This table gives calculated values of mean nearest-neighbour distance, density and formation energy for 12 crystals of space group R3 that contain oxygen. The calculations were done with r2SCAN in VASP. The mean atomic mass in the table is not a result of the calculations. It follows directly from the chemical formula. Whether every one of these crystals can be made is not something these calculations reveal, and some exist only on paper.

```
crystal	mean atomic mass (u)	mean nearest-neighbour distance (Å)	density (g/cm³)	formation energy (eV/atom)
YSc2AlO6	30.2	1.9863	4.45	-3.71
AlRuBi2O6	64.2	2.0186	9.09	-1.68
Li7NbO6	17.0	1.9122	3.09	-2.39
CsZnAs3O6	47.2	1.8970	4.23	-1.45
AlIn3O6	46.7	1.9942	6.71	-2.19
Ca2TiSnO6	34.3	2.0442	4.43	-2.95
Mg2HfGeO6	39.6	1.9456	6.32	-2.92
ScAl3O6	22.2	1.8830	4.00	-3.45
KNaSb2O6	40.2	2.0845	4.64	-1.83
Mg2CdO3	34.8	1.9999	4.36	-2.31
Zn2SiSnO6	37.4	1.8625	6.32	-2.04
KNaNb2O6	34.4	2.0411	4.50	-2.80
```

- The density and the mean atomic mass tend to rise together in this table, although not without exception.
- Not every pair follows this. The mean atomic mass of Zn2SiSnO6 (37.4 u) is lower than that of CsZnAs3O6 (47.2 u), even though Zn2SiSnO6 has a higher density, 6.32 g/cm³ against 4.23 g/cm³.
- Although the atoms in CsZnAs3O6 are heavier than those in Zn2SiSnO6, CsZnAs3O6 is less dense. This is because each atom has more room, 18.53 Å³ compared with 9.81 Å³, and density is mean atomic mass divided by volume per atom.
- The highest density in this table is that of AlRuBi2O6, 9.09 g/cm³, while the lowest is that of Li7NbO6, 3.09 g/cm³.